**Table of band gap, density and lattice parameter a for crystals of space group P-3m1 that contain bismuth**

This table gathers calculated band gap, density and lattice parameter a for 10 crystals of space group P-3m1 that contain bismuth. The calculations were done in the unnamed plane-wave code with PBE. Note for the mean atomic mass: it comes from the formula alone, not from the calculations.

| crystal | band gap (eV) | density (g/cm³) | mean atomic mass (u) | a (Å) |
|---|---|---|---|---|
| Hg3Bi2 | 0.000 | 11.118 | 203.9 | 4.659 |
| Bi2Te | 0.000 | 8.509 | 181.9 | 4.439 |
| Mg3Bi2 | 0.000 | 5.694 | 98.2 | 4.713 |
| La2Al3BiO9 | 2.873 | 7.142 | 47.4 | 5.384 |
| LaLu2BiO6 | 1.277 | 8.094 | 79.4 | 3.782 |
| LaSc2BiO6 | 1.528 | 5.865 | 53.4 | 3.710 |
| LaAl2BiO6 | 2.259 | 6.120 | 49.8 | 3.660 |
| Sn3Bi2 | 0.000 | 7.567 | 154.8 | 5.299 |
| Pb3Bi2 | 0.000 | 9.442 | 207.9 | 5.361 |
| LaGa2BiO6 | 2.252 | 6.809 | 58.3 | 3.756 |

Averaged over the 5 crystals that contain lanthanum, the band gap is 2.038 eV. For the rest it is 0.000 eV. On the whole, the mean atomic mass goes down as the band gap goes up: where the band gap is larger, the mean atomic mass tends to be lower. Not every pair fits. LaGa2BiO6 has a band gap of 2.252 eV and LaSc2BiO6 one of 1.528 eV, so the band gap of LaGa2BiO6 is larger, but the mean atomic mass of LaGa2BiO6 is higher: 58.3 u, compared with 53.4 u for LaSc2BiO6.